### Table of films with (110) faces that contain germanium with band gap, ionisation energy and mean nearest-neighbour distance

Below are 9 films with (110) faces that contain germanium. Their band gap, ionisation energy and mean nearest-neighbour distance were calculated with r2SCAN. The program was the unnamed code.

```
crystal,crystal structure,film,band gap (eV),ionisation energy (eV),mean nearest-neighbour distance (Å)
TiNiGe(110),half-Heusler,9.9 Å,0.15,4.29,2.3755
In2GeTe(110),I-42d,9.0 Å,1.05,4.82,2.6900
Cd2Ge2BiAs3(110),–,"8 Å, Bi at the surface",0.54,4.59,2.5044
ZrGeTe4(110),Cmc2_1,11.6 Å,0.62,4.87,2.7245
CdGeAs2(110),–,"8 Å, As at the surface",0.80,5.19,2.4578
CaMgGe(110),half-Heusler,19.2 Å,0.84,3.72,2.8689
ThGeO4(110),I4_1/amd,12.8 Å,4.17,7.33,1.8549
TiPtGe(110),half-Heusler,4.2 Å,0.23,4.32,2.4556
GeO2(110),rutile,15.6 Å,2.20,8.15,1.8506
```

- As a rule, a larger band gap goes with a higher ionisation energy in this table.
- Not every pair follows the trend. For CaMgGe(110), the band gap is 0.84 eV and the ionisation energy is 3.72 eV. For Cd2Ge2BiAs3(110), they are 0.54 eV and 4.59 eV. So CaMgGe(110) has the larger band gap but the lower ionisation energy.
- In2GeTe(110) and CdGeAs2(110) also depart from the tendency: In2GeTe(110) has the larger band gap (1.05 eV against 0.80 eV), yet its ionisation energy is lower (4.82 eV against 5.19 eV).
- The largest band gap in the table belongs to ThGeO4(110), at 4.17 eV. The smallest belongs to TiNiGe(110), at 0.15 eV.